Films that contain nickel and their calculated surface energy, net spin moment per atom and mean nearest-neighbour distance

The following table contains surface energy, net spin moment per atom and mean nearest-neighbour distance for 9 films that contain nickel. The values were calculated with the unnamed code at the PBEsol level.

```
crystal,crystal structure,film,surface energy (J/m²),net moment per atom (μB),mean nearest-neighbour distance (Å)
Fe3CoNiPd(010),Amm2,5.5 Å,2.54,1.9,2.453
Fe5Ni4Pt(110),P4/mmm,5.4 Å,2.61,1.7,2.443
FeCo2Ni3(110),P4mm,5.2 Å,2.82,1.4,2.414
FeNi2(110),I4/mmm,7.0 Å,2.72,1.3,2.422
NiPd(10-10),R-3m,3.8 Å,2.08,0.6,2.451
Ni3Au2(10-11),R-3m,4.7 Å,1.54,0.4,2.437
NiWO4(110),P2/c,7.1 Å,0.80,0.3,1.862
In2CoNi(110),P4/mmm,4.4 Å,1.22,0.3,2.633
NiCuO4(110),Imma,7.9 Å,0.88,0.1,1.823
```

Where the surface energy is higher, the net spin moment per atom is, as a rule, larger too. An exception is formed by FeCo2Ni3(110) and Fe3CoNiPd(010): the surface energy of FeCo2Ni3(110) (2.82 J/m²) is higher than that of Fe3CoNiPd(010) (2.54 J/m²), yet its net spin moment per atom (1.4 μB) is smaller than that of Fe3CoNiPd(010) (1.9 μB). Among the crystals listed, FeCo2Ni3(110) has the highest surface energy, at 2.82 J/m², and NiWO4(110) the lowest, at 0.80 J/m².